Here we look at 8 films with (001) faces. For each one, the table gives the electron affinity, ionisation energy and minimum direct gap, calculated with PBEsol using GPAW. The crystal structures themselves come from an earlier relaxation with PBE, a separate method.

| crystal | crystal structure | film | electron affinity (eV) | ionisation energy (eV) | minimum direct gap (eV) |
|---|---|---|---|---|---|
| TiO2(001) | P4_2/mnm | 5.9 Å | 4.2 | 6.9 | 2.70 |
| TlCl(001) | rock salt | 13.1 Å | 2.7 | 5.6 | 2.88 |
| SnF2(001) | P4_12_12 | 8.5 Å | 2.1 | 6.0 | 4.33 |
| GeO2(001) | – | 11 Å, O at the surface | 5.8 | 7.9 | 2.12 |
| Si(001) | C2/m | 4.7 Å, H-capped | 3.3 | 5.1 | 2.06 |
| WPbO4(001) | I4_1/a | 12.3 Å | 4.2 | 7.3 | 3.16 |
| Cd2P3Cl(001) | C2/c | 11.3 Å | 5.0 | 5.2 | 0.30 |
| Na3HF2(001) | C2/m | 6.3 Å | 0.7 | 4.8 | 4.29 |

Of all the crystals in the table, GeO2(001) has the largest electron affinity, 5.8 eV, and Na3HF2(001) has the smallest, 0.7 eV. The minimum direct gap and the electron affinity tend to move in opposite directions: where the minimum direct gap is larger, the electron affinity is mostly smaller. Here is one case that does not fit: the minimum direct gap is 2.70 eV for TiO2(001) and 2.06 eV for Si(001), while the electron affinity is 4.2 eV for TiO2(001) and 3.3 eV for Si(001), so TiO2(001) has the larger electron affinity of the two. We can split the table into two groups: 3 crystals that contain oxygen, with a mean electron affinity of 4.7 eV, and the rest, with a mean of 2.8 eV.